This section reports the minimum direct gaps of 9 crystals that contain phosphorus. The values were calculated with VASP, using M06-HF. These calculations start from structures relaxed with a different method, r2SCAN. Unlike the other columns, the mean atomic mass is obtained directly from the composition.

| crystal | minimum direct gap (eV) | mean atomic mass (u) |
|---|---|---|
| Al2PN (Pmc2_1) | 6.18 | 25 |
| Al2AsP (R3m) | 7.11 | 40 |
| Sn2AsP (R3m) | 5.96 | 86 |
| B2PN (Pmc2_1) | 6.86 | 17 |
| AlGa2InP4 (P-4m2) | 5.97 | 51 |
| InP (zinc blende) | 5.44 | 73 |
| Ga2PN (Pmc2_1) | 6.33 | 46 |
| Ga2AsP (R3m) | 6.57 | 61 |
| CuPN2 (I-42d) | 11.07 | 31 |

When the crystals are compared in pairs, the one with the larger minimum direct gap usually has the lower mean atomic mass. This does not hold for Al2AsP compared with Al2PN. With a larger minimum direct gap, 7.11 eV versus 6.18 eV, Al2AsP nonetheless has a higher mean atomic mass, 40 u versus 25 u. Sn2AsP and AlGa2InP4 have nearly the same minimum direct gap (5.96 eV and 5.97 eV) but clearly different mean atomic masses (86 u and 51 u).